The table below covers 9 crystals that contain oxygen. The maximum atomic spin moments in it were calculated with AM05, using SIESTA. Before these calculations, the crystal structures had already been relaxed with PBEsol. The mean atomic mass is set by the formula alone, and the calculations don't enter into it.

```
crystal     structure  max. spin moment of an atom (μB)  mean atomic mass (u)
Ru2SnPb3O9     P4/mmm                               1.1                 72.43
TaFeSe2O2        P2/m                               3.1                 71.12
Ta2FeO6      P4_2/mnm                               3.6                 57.08
FeNiW2O8           P2                               3.7                 50.85
Sr2HfMnO6      P4/mmm                               2.6                 50.47
BaCu3O4          Cmmm                               0.0                 49.00
NbVO4          P2_1/m                               1.5                 34.64
Fe3O4           Fd-3m                               3.8                 33.08
VO2              Imma                               1.0                 27.65
```

For maximum atomic spin moment, the two ends are Fe3O4 at 3.8 μB and BaCu3O4 at 0.0 μB. If you try to match mean atomic mass against maximum atomic spin moment, nothing systematic comes out here.

Some of these crystals exist only on paper, and calculations like these cannot tell us which of them can be made.